## Point defects in crystals that contain aluminium: maximum shift of a host atom and outward shift of the neighbours

Calculated values of maximum shift of a host atom and outward shift of the neighbours for 7 point defects in crystals that contain aluminium are collected in the table. The calculations used MACE-MPA-0 in MACE.

| crystal | crystal structure | defect | max. shift of a host atom (Å) | mean outward shift of neighbours (Å) |
|---|---|---|---|---|
| Al4Ga3As6P | R3m | As-on-Al antisite (site 1 of 4), cell of 42 atoms | 0.101 | 0.063 |
| Sr2AlSbO6 | Fm-3m | Sb vacancy, cell of 39 atoms | 0.250 | 0.102 |
| GaAlN2 | P3m1 | Ga vacancy, cell of 35 atoms | 0.271 | 0.181 |
| Mg14ZnAl | Amm2 | Mg vacancy (site 3 of 7), cell of 31 atoms | 0.301 | -0.039 |
| TaNb2AlW4 | P4/mmm | W-on-Al antisite, cell of 32 atoms | 0.046 | -0.045 |
| GaAlSb2 | Cm | Al-on-Ga antisite, −1.5% biaxial strain in the (11-20) plane, cell of 32 atoms | 0.017 | 0.002 |
| AlGa2InO6 | Cm | O vacancy (next to 1 Ga), cell of 29 atoms | 0.310 | -0.305 |

No clear link between the outward shift of the neighbours and the maximum shift of a host atom can be seen here.